### Calculated density, volume per atom, lattice parameter c and band gap of crystals of space group R3c that contain oxygen

The density, volume per atom, lattice parameter c and band gap of 14 crystals of space group R3c that contain oxygen were calculated with r2SCAN by means of the unnamed code. The values are reported in the table below.

| crystal | density (g/cm³) | volume per atom (Å³) | c (Å) | band gap (eV) |
|---|---|---|---|---|
| AlGaO3 | 5.316 | 9.0 | 13.186 | 4.81 |
| ZnSiO3 | 5.612 | 8.4 | 12.357 | 4.58 |
| LiTaO3 | 7.453 | 10.5 | 13.801 | 4.36 |
| InBiO3 | 8.520 | 14.5 | 14.611 | 3.54 |
| AlBiO3 | 8.474 | 11.1 | 13.357 | 3.45 |
| YInO3 | 6.148 | 13.6 | 14.778 | 3.30 |
| AlInO3 | 6.196 | 10.2 | 13.333 | 3.14 |
| CdTiO3 | 6.117 | 11.3 | 13.662 | 3.08 |
| TiNiO3 | 5.135 | 10.0 | 13.815 | 2.00 |
| CdSnO3 | 7.481 | 12.4 | 14.030 | 1.50 |
| Ag3AsO4 | 6.637 | 14.5 | 10.665 | 0.44 |
| VFeO3 | 5.169 | 9.9 | 13.817 | 0.00 |
| Ag3SbO4 | 6.859 | 15.4 | 10.892 | 0.00 |
| RuBiO3 | 9.810 | 12.1 | 12.766 | 0.00 |

Among the crystals listed, YInO3 has the largest lattice parameter c, at 14.778 Å, whereas the smallest lattice parameter c, 10.665 Å, belongs to Ag3AsO4. When the entries are compared, no systematic connection is found between the lattice parameter c and the band gap. The mean lattice parameter c is 14.241 Å among the 3 crystals that contain indium and 12.941 Å among the remaining ones. The crystals LiTaO3 and VFeO3 have nearly the same lattice parameter c (13.801 Å and 13.817 Å), yet their band gaps differ clearly (4.36 eV and 0.00 eV).